## Densities of states near the Fermi level for crystals of four elements

I computed densities of states near the Fermi level for 9 crystals of four elements with LAK, using VASP 6.6.1. The results are in the table. I relaxed all crystal structures with PBEsol before these calculations. Unlike the other columns, the mean atomic mass needs no calculation. The formula gives it.

<table>
<tr><th>crystal</th><th>structure</th><th>DOS within 0.2 eV of the Fermi level (states/eV per atom)</th><th>mean atomic mass (u)</th></tr>
<tr><td>HfTiVN3</td><td>I4mm</td><td>0.472</td><td>53</td></tr>
<tr><td>NaLiIr2O6</td><td>R3</td><td>0.568</td><td>51</td></tr>
<tr><td>GeSnPb3C3</td><td>Pm</td><td>0.150</td><td>106</td></tr>
<tr><td>AlNiCuRu</td><td>P4mm</td><td>0.934</td><td>63</td></tr>
<tr><td>TiNb2CN2</td><td>Imm2</td><td>0.318</td><td>46</td></tr>
<tr><td>Ba2CuTeSe6</td><td>I4/m</td><td>0.223</td><td>94</td></tr>
<tr><td>HfNbAlC</td><td>P-3m1</td><td>0.312</td><td>78</td></tr>
<tr><td>Hf2Nb2VC5</td><td>R3m</td><td>0.325</td><td>65</td></tr>
<tr><td>TaNbCN</td><td>P6_3mc</td><td>0.275</td><td>75</td></tr>
</table>

A higher mean atomic mass tends to go with a lower density of states near the Fermi level, though not in every case. One exception: AlNiCuRu has a higher mean atomic mass than TiNb2CN2, 63 u against 46 u, but its density of states near the Fermi level is higher, 0.934 states/eV per atom against 0.318 states/eV per atom. Crystals that contain carbon (5 of them) show a mean density of states near the Fermi level of 0.276 states/eV per atom. The others show 0.549 states/eV per atom.